## Calculated density and mean nearest-neighbour distance for crystals with the rock-salt structure

Calculated with CHGNet 0.3.0 in the chgnet package: density and mean nearest-neighbour distance of 14 crystals with the rock-salt structure. The mean atomic mass is not a calculated result. It follows from the formula.

```
crystal  density (g/cm³)  mean nearest-neighbour distance (Å)  mean atomic mass (u)
CsCl                 3.1                                3.560                    84
NaBr                 3.1                                3.027                    51
TbSe                 8.1                                2.903                   119
NdS                  6.2                                2.876                    88
GeSe                 5.5                                2.833                    76
YS                   4.7                                2.773                    60
ScP                  3.3                                2.668                    38
ScS                  3.6                                2.613                    39
MnS                  4.2                                2.574                    43
TaSi                10.6                                2.536                   105
NaF                  2.7                                2.351                    21
ScN                  4.2                                2.261                    29
VC                   5.8                                2.082                    31
VN                   6.1                                2.063                    32
```

CsCl has the largest mean nearest-neighbour distance in the table, 3.560 Å. VN has the smallest, 2.063 Å. Crystals with a larger mean nearest-neighbour distance mostly have a higher mean atomic mass as well.

The tendency does not always hold. For NaBr, the mean nearest-neighbour distance is larger than for TaSi (3.027 Å against 2.536 Å), and still its mean atomic mass is lower (51 u against 105 u). Compare MnS (mean nearest-neighbour distance 2.574 Å, mean atomic mass 43 u) with TaSi (mean nearest-neighbour distance 2.536 Å, mean atomic mass 105 u). Close in the first, clearly apart in the second.